# Crystals of two elements and their calculated density and mean nearest-neighbour distance

Calculations with r2SCAN+SOC in the unnamed code give the density and mean nearest-neighbour distance for the 10 crystals of two elements in the table below. The mean atomic mass column is read off the formula of each crystal and was not calculated.

| crystal | structure | density (g/cm³) | mean nearest-neighbour distance (Å) | mean atomic mass (u) |
|---|---|---|---|---|
| Pd5Mo | P-62m | 11.7 | 2.7348 | 105 |
| Al5Pt | I4/mcm | 5.4 | 2.5985 | 55 |
| AgPd | Pmmn | 11.1 | 2.7836 | 107 |
| InAu5 | R32 | 17.0 | 2.9016 | 183 |
| BaO | NiAs type | 6.2 | 2.7413 | 77 |
| Si11C | P3m1 | 2.4 | 2.2397 | 27 |
| ZrSe | NiAs type | 7.1 | 2.7551 | 85 |
| WP2 | Cmc2_1 | 9.2 | 2.2675 | 82 |
| BaSi2 | Pnma | 3.6 | 2.7322 | 64 |
| Mo3N | P6_322 | 9.5 | 2.0784 | 75 |

The mean nearest-neighbour distance is largest for InAu5, at 2.9016 Å, and smallest for Mo3N, at 2.0784 Å. On the whole, the mean atomic mass is higher where the mean nearest-neighbour distance is larger, although this is a tendency and not a strict rule. Al5Pt and Mo3N go against this. Although Al5Pt has the larger mean nearest-neighbour distance of the two (2.5985 Å and 2.0784 Å), its mean atomic mass of 55 u is lower than the 75 u of Mo3N.